**Results for crystals of space group P2_1 that contain antimony: volume per atom and lattice parameter b**

The following table contains the calculated volume per atom and lattice parameter b for 10 crystals of space group P2_1 that contain antimony. All values were obtained with r2SCAN in VASP 6.6.1.

```
crystal     volume per atom (Å³)  b (Å)
Pd2Sb2TeSe                  23.0  6.511
Pd2Sb2PI                    22.5  6.443
Pd2Sb2PBr                   21.4  6.345
Pt2Sb2PCl                   20.8  6.200
Pd2Sb2PCl                   20.8  6.263
RhIrSb2Se2                  20.1  6.227
Ni2Sb2PCl                   18.1  5.899
InNi2Sb                     16.3  5.114
InCo2Sb                     15.4  4.949
Pt2SbN3                     14.8  5.072
```

When the crystals were compared pairwise, the one with the larger volume per atom usually also had the larger lattice parameter b. For Pt2Sb2PCl and RhIrSb2Se2, the relation was reversed: Pt2Sb2PCl had the larger volume per atom (20.8 Å³, compared with 20.1 Å³), yet its lattice parameter b (6.200 Å) was smaller than that of RhIrSb2Se2 (6.227 Å). The largest lattice parameter b in the set belonged to Pd2Sb2TeSe, at 6.511 Å, while InCo2Sb had the smallest lattice parameter b, at 4.949 Å.